I used FLEUR with LDA to calculate the band gaps of 9 crystals of space group Pa-3. The table collects the results. The crystal structures come from an earlier relaxation with r2SCAN. No calculation was needed for the mean atomic mass, since the formula fixes it.

| crystal | mean atomic mass (u) | band gap (eV) |
|---|---|---|
| NbAs2 | 80.92 | 0.000 |
| ZnO2 | 32.46 | 2.165 |
| GeO2 | 34.88 | 1.192 |
| GeN2 | 33.55 | 2.464 |
| PdSe2 | 88.12 | 0.000 |
| SiO2 | 20.03 | 4.500 |
| NiP2 | 40.21 | 0.000 |
| SnO2 | 50.24 | 0.824 |
| PbO2 | 79.73 | 0.000 |

As a rule, the mean atomic mass falls as the band gap rises in this table, though not in every case. The tendency does not hold for GeN2 and ZnO2. The band gap of GeN2 is larger (2.464 eV against 2.165 eV), but its mean atomic mass (33.55 u) is higher than that of ZnO2 (32.46 u). Down the group, each replacement lowers the band gap: SiO2 4.500 eV, GeO2 1.192 eV, SnO2 0.824 eV, PbO2 0.000 eV.

With LDA, calculated band gaps usually come out smaller than measured values.